Overview of the calculated change in volume per atom and distance to the site's neighbours of point defects in crystals that contain oxygen

Listed below are the change in volume per atom and distance to the site's neighbours of 14 point defects in crystals that contain oxygen, as calculated with SevenNet-l3i5 using SevenNet 0.13.0.

| crystal | crystal structure | defect | change in volume (%) | mean distance to neighbours (Å) |
|---|---|---|---|---|
| Mg2Zn3O5 | I-4m2 | 20% F | 4.48 | 2.133 |
| MgO | rock salt | F-doped, cell of 32 atoms | 2.55 | 2.230 |
| KScO2 | R-3m | 25% Hf | 2.36 | 2.136 |
| GaBO3 | R-3c | 16.7% N | 1.78 | 1.480 |
| Ba2SnO4 | I4/mmm | Pb-doped, cell of 35 atoms | 1.53 | 2.187 |
| YVO4 | I4_1/amd | 16.7% Ta | 1.44 | 1.855 |
| BaCaW2O8 | I-4 | Sr-doped, cell of 48 atoms | 1.31 | 2.674 |
| TiSiGe2N4O2 | P1 | 12.5% C | 1.29 | 1.874 |
| SrZrO3 | cubic perovskite | In-doped, cell of 40 atoms | 0.43 | 2.139 |
| ZnCdO2 | Pmm2 | 25% In, +1% biaxial strain in the (100) plane | 0.35 | 2.147 |
| LiAsO3 | R-3 | N-doped, cell of 40 atoms | 0.32 | 1.914 |
| TiNiO3 | R-3 | F-doped, cell of 40 atoms | 0.23 | 2.171 |
| MgZn2O3 | P3m1 | 25% Cu | −0.97 | 1.993 |
| La2BiO2 | I4/mmm | 10% Lu | −1.69 | 2.190 |

When the crystals are compared by distance to the site's neighbours, no consistent trend in the change in volume per atom is observed.